The table below lists the volume per atom and formation energy of 10 crystals of space group R3m, as calculated with PET-OMat-S+D3(BJ) in UPET.

| crystal | volume per atom (Å³) | formation energy (eV/atom) |
|---|---|---|
| AlIn4Sb3As2 | 31.2 | -0.07 |
| In5SbP4 | 27.3 | -0.12 |
| Ga2In3As5 | 26.3 | -0.19 |
| BiSb3Te3Se3 | 29.5 | -0.21 |
| Al6GaSbAs6 | 23.6 | -0.33 |
| Ga5As2P3 | 21.2 | -0.35 |
| Bi2Sb2Se3S3 | 26.1 | -0.35 |
| ZnBe3Te2S2 | 19.2 | -0.60 |
| Zn3Cd2SeS4 | 22.3 | -0.73 |
| Zn2SeS | 21.0 | -0.75 |

At one end of the range lies AlIn4Sb3As2, whose formation energy of -0.07 eV/atom is the highest in the table. At the other end lies Zn2SeS, with -0.75 eV/atom. A tendency can be seen in the table: where the volume per atom is larger, the formation energy is usually higher too.

Exceptions do occur. For BiSb3Te3Se3, a volume per atom of 29.5 Å³ is found together with a formation energy of -0.21 eV/atom, and for In5SbP4, a volume per atom of 27.3 Å³ together with a formation energy of -0.12 eV/atom. Thus BiSb3Te3Se3 has the larger volume per atom, but its formation energy is lower. Averaged over the 3 crystals that contain zinc, the formation energy comes to -0.69 eV/atom, against -0.23 eV/atom for the crystals that do not.